# Lattice parameter a and band gap of crystals of space group R-3

For 9 crystals of space group R-3, the lattice parameter a and band gap were calculated with PBE+D3, using CP2K 2026.2, and the results are collected in the following table.

| crystal | a (Å) | band gap (eV) |
|---|---|---|
| AsHO3 | 4.6715 | 2.233 |
| MgCdC2O6 | 4.8593 | 3.535 |
| CaMgC2O6 | 4.8599 | 5.118 |
| La2AlGaO6 | 5.4896 | 4.401 |
| AsHS3 | 5.7181 | 0.000 |
| AgBiO3 | 5.8005 | 0.000 |
| AsHSe3 | 6.4766 | 0.000 |
| MgSbSe3 | 6.7514 | 0.803 |
| AsTe3H | 7.2546 | 0.000 |

The largest lattice parameter a is found for AsTe3H and the smallest for AsHO3. A tendency can be seen in the table: a larger lattice parameter a mostly comes with a smaller band gap. MgSbSe3 and AsHS3 form an exception: with lattice parameter a values of 6.7514 Å and 5.7181 Å, the band gap of MgSbSe3 (0.803 eV) is larger than that of AsHS3 (0.000 eV). Separating the 5 crystals that contain oxygen from the others gives mean lattice parameters a of 5.1362 Å and 6.5502 Å, respectively.